Calculations with MACE-MPA-0 in MACE supply the shear modulus, formation energy, bulk modulus and Poisson's ratio of 7 crystals that contain mercury, which the following table sets side by side.

```
crystal     structure  shear modulus (GPa)  formation energy (eV/atom)  bulk modulus (GPa)  Poisson's ratio
ZnCd2HgTe4         Pm                   14                     -0.4090               36.57             0.33
ZnHgTeSe         P3m1                   15                     -0.3407               41.38             0.34
MnHgS2             Cm                   13                     -0.3410               46.52             0.38
KHgTe            C2/m                    6                     -0.6177               16.39             0.33
KHgSe            C2/m                    8                     -0.6834               22.76             0.34
MgHgO2           P3m1                   20                     -1.4935               84.03             0.39
Mg5HgO6          P2/m                   72                     -2.3306              139.36             0.28
```

No crystal here has a shear modulus above that of Mg5HgO6, 72 GPa, and none falls below that of KHgTe, 6 GPa. Where the bulk modulus is higher, the shear modulus tends to be higher too. Compare MnHgS2 with ZnCd2HgTe4. The bulk modulus is higher for MnHgS2, 46.52 GPa against 36.57 GPa, and still the shear modulus of MnHgS2 is lower: 13 GPa against 14 GPa.